The table below lists the Debye temperature, elastic constant C12 and longitudinal speed of sound of 8 crystals that contain titanium, calculated with PET-OMAD-S in UPET 0.3.1.

| crystal | structure | elastic Debye temperature (K) | C12 (GPa) | longitudinal speed of sound (km/s) |
|---|---|---|---|---|
| TiIn | P4/mmm | 337 | 51 | 4.8 |
| TiAlAu | half-Heusler | 354 | 101 | 5.2 |
| Ti3InN | Pm-3m | 373 | 117 | 5.7 |
| TiNb2Ru3 | P4/mmm | 355 | 152 | 5.7 |
| TiTaRu2 | Heusler | 344 | 189 | 5.3 |
| Hf2TiN3 | I4/mmm | 554 | 222 | 6.4 |
| MgTiAl2N4 | P-6m2 | 751 | 230 | 9.3 |
| TiIr3 | I4/mmm | 429 | 231 | 5.4 |

A higher elastic constant C12 tends to go with a higher Debye temperature, although the relation is not strict. The tendency does not hold for TiTaRu2 and Ti3InN: TiTaRu2 has the higher elastic constant C12 of the two, 189 GPa against 117 GPa, but its Debye temperature, 344 K, is lower than that of Ti3InN, 373 K.